## Computed maximum atomic spin moment and mean nearest-neighbour distance of crystals of space group P3m1

For 10 crystals of space group P3m1, the maximum atomic spin moment and mean nearest-neighbour distance given below were computed with the unnamed plane-wave code at the PBEsol level.

```json
[
  {"crystal": "CoRu6Mo3", "max. spin moment of an atom (μB)": 1.311, "mean nearest-neighbour distance (Å)": 2.6160},
  {"crystal": "CoIrRu", "max. spin moment of an atom (μB)": 1.340, "mean nearest-neighbour distance (Å)": 2.5546},
  {"crystal": "In2Co2Au", "max. spin moment of an atom (μB)": 0.874, "mean nearest-neighbour distance (Å)": 2.5540},
  {"crystal": "Co9Pd5", "max. spin moment of an atom (μB)": 1.921, "mean nearest-neighbour distance (Å)": 2.4932},
  {"crystal": "Mn3Co2PtSb3", "max. spin moment of an atom (μB)": 3.333, "mean nearest-neighbour distance (Å)": 2.4740},
  {"crystal": "FeCoRuGe", "max. spin moment of an atom (μB)": 2.907, "mean nearest-neighbour distance (Å)": 2.4488},
  {"crystal": "V2CoNi2Si4", "max. spin moment of an atom (μB)": 0.537, "mean nearest-neighbour distance (Å)": 2.3240},
  {"crystal": "TiMo3CN3", "max. spin moment of an atom (μB)": 0.256, "mean nearest-neighbour distance (Å)": 2.1322},
  {"crystal": "LiMnSO", "max. spin moment of an atom (μB)": 1.880, "mean nearest-neighbour distance (Å)": 2.1159},
  {"crystal": "Mg3MnZn2O6", "max. spin moment of an atom (μB)": 3.814, "mean nearest-neighbour distance (Å)": 1.9820}
]
```

The mean nearest-neighbour distance ranges from 1.9820 Å for Mg3MnZn2O6 to 2.6160 Å for CoRu6Mo3. Within this table, no clear relation between the mean nearest-neighbour distance and the maximum atomic spin moment is apparent. With mean nearest-neighbour distance values of 2.1322 Å and 2.1159 Å, TiMo3CN3 and LiMnSO are nearly matched, yet their maximum atomic spin moment is 0.256 μB and 1.880 μB, respectively.